Calculated mean nearest-neighbour distance and density of crystals that contain nitrogen

Collected here are the mean nearest-neighbour distance and density of 15 crystals that contain nitrogen, as obtained from LDA calculations in ABINIT.

```
crystal           mean nearest-neighbour distance (Å)  density (g/cm³)
VWN2 (P-6m2)                                    2.089           12.024
NbN (rock salt)                                 2.179            8.584
ScGaIn2N4 (R-3m)                                2.206            7.476
GaIn3N4 (P3m1)                                  2.051            6.959
InBN2 (I-42d)                                   1.734            6.837
ZrTiN2 (P-6m2)                                  2.159            6.710
VN (rock salt)                                  2.021            6.529
AlGaIn2N4 (Pm)                                  1.954            6.279
GaAlN2 (R-3m)                                   2.034            6.030
ScInN2 (I-42d)                                  2.089            5.418
GaAlN2 (Pm)                                     1.887            4.885
Al2InP2N (I-4m2)                                2.182            3.945
Al2PN (R3m)                                     2.007            2.826
Mg3PN (Pm-3m)                                   2.225            2.821
Al3P2N (I-4m2)                                  2.143            2.714
```

Mg3PN has the largest mean nearest-neighbour distance in the table, 2.225 Å, and InBN2 the smallest mean nearest-neighbour distance, 1.734 Å. As far as this table shows, the density cannot be told from the mean nearest-neighbour distance.